The table below lists the densities of states near the Fermi level of 15 crystals that contain oxygen, which I calculated with revTPSS in VASP. These values rest on structures that had already been relaxed, using PBEsol rather than the present method. Unlike the other values, the mean atomic mass follows from the chemical formula and not from the calculations.

| crystal | structure | mean atomic mass (u) | DOS within 0.2 eV of the Fermi level (states/eV per atom) |
|---|---|---|---|
| InBiTeO | P4/nmm | 116.85 | 0.39 |
| HfNbSn2O6 | P4/mmm | 60.48 | 0.33 |
| WMoO4 | Cmmm | 57.30 | 0.28 |
| CaVPbO4 | I4mm | 51.75 | 0.26 |
| HfVO4 | I-4m2 | 48.90 | 0.54 |
| La2TiFeO6 | P4/mmm | 47.75 | 0.20 |
| V2GeO | Cmmm | 47.63 | 0.65 |
| ZnCu2SnO4 | P-3m1 | 46.90 | 0.58 |
| SrAl2PbO6 | P4/mmm | 44.48 | 0.53 |
| SrLaFe2O6 | R32 | 43.42 | 0.34 |
| NbMoO4 | Cmmm | 42.14 | 0.58 |
| NbO2 | P4_2/mnm | 41.63 | 0.49 |
| AlInO3 | cubic perovskite | 37.96 | 0.22 |
| Mg2CdFeO4 | P4/mmm | 35.11 | 0.26 |
| Li4ReO4 | I4/m | 30.89 | 0.18 |

If we sort the table by density of states near the Fermi level, Li4ReO4 comes at one end with 0.18 states/eV per atom and V2GeO at the other with 0.65 states/eV per atom. In this set, the mean atomic mass and the density of states near the Fermi level appear to vary independently of each other.